## Calculated band gap, density and volume per atom of crystals of space group P1

For 14 crystals of space group P1, the table gives band gap, density and volume per atom. The values come from PBE calculations run in GPAW 26.7.0. Unlike the other columns, the mean atomic mass needs no calculation beyond the formula. With PBE, calculated band gaps tend to fall below measured values. Such calculations leave open whether all of these crystals can be made, since some exist only on paper.

```
crystal         band gap (eV)  density (g/cm³)  mean atomic mass (u)  volume per atom (Å³)
SiGeSn2O8                2.61             3.43                    39                 18.81
ZrHfTi2S8                0.57             4.57                    52                 18.85
AlGa2As2P                0.98             4.20                    58                 22.91
Cs4Ga3BSe12              1.61             4.11                    85                 34.30
Al3Ga5Te2Se2S4           1.20             3.69                    61                 27.28
Ga2Se2S                  1.10             4.39                    66                 24.94
Al5GaSb2As4              0.88             4.03                    62                 25.65
Cs4GaB3Se12              1.63             4.11                    79                 31.94
Na3AgGe2S6               1.47             2.83                    43                 25.19
Be2SiGeAs2P2             0.00             3.69                    41                 18.60
CsSrBr3                  4.18             3.49                    92                 43.77
Si3Ge2Sn3                0.00             5.05                    73                 24.05
NaAg3Ge2S6               0.78             3.99                    57                 23.71
Co2Ni2SiGe3              0.00             7.62                    60                 13.11
```

As a rule, the entries with a larger volume per atom are also those with a larger band gap. Al5GaSb2As4 and SiGeSn2O8 go against this: Al5GaSb2As4 has the larger volume per atom of the two (25.65 Å³ against 18.81 Å³), yet its band gap is smaller, 0.88 eV against 2.61 eV. Close in volume per atom, at 18.81 Å³ and 18.85 Å³, the crystals SiGeSn2O8 and ZrHfTi2S8 are far apart in band gap, at 2.61 eV and 0.57 eV. A mean band gap of 2.47 eV holds for the 3 crystals that contain caesium, against 0.87 eV for the rest.